The table lists the mean nearest-neighbour distance, surface energy and work function of 13 films with (110) faces. All values were calculated with r2SCAN in the unnamed code.

```
crystal       crystal structure    film  mean nearest-neighbour distance (Å)  surface energy (J/m²)  work function (eV)
Au(110)                     fcc   5.7 Å                                 2.78                   1.07               4.976
TiTa3(110)                Fm-3m   9.3 Å                                 2.73                   2.35               4.767
CuPd(110)             CsCl type  18.8 Å                                 2.57                   1.63               5.036
TiTaSi4(110)               F222   4.1 Å                                 2.49                   2.06               4.033
Ru(110)                     fcc   4.0 Å                                 2.49                   2.96               4.359
Al2NiCu(110)             P4/mmm   6.1 Å                                 2.47                   1.48               4.809
NiCu(110)                P4/mmm   8.7 Å                                 2.44                   2.22               4.874
AlNi(110)             CsCl type   8.1 Å                                 2.43                   1.76               4.847
Zr2CN(110)               P4/mmm  13.8 Å                                 2.27                   1.60               2.885
Sc2CN(110)               P4/mmm   4.6 Å                                 2.20                   1.36               4.184
TaMoN(110)               P4/nmm  10.8 Å                                 2.15                   2.53               3.766
NbO(110)                  Pm-3m  10.9 Å                                 2.07                   2.37               3.152
Ti2N(110)              I4_1/amd  10.2 Å                                 2.01                   2.95               3.236
```

In this table, the mean nearest-neighbour distance tends to be larger where the work function is larger. Compare AlNi(110) with TiTaSi4(110). The work function of AlNi(110) is larger, at 4.847 eV versus 4.033 eV. Its mean nearest-neighbour distance, at 2.43 Å versus 2.49 Å, is smaller all the same. Au(110) has the largest mean nearest-neighbour distance in the table, at 2.78 Å. Ti2N(110) has the smallest, at 2.01 Å.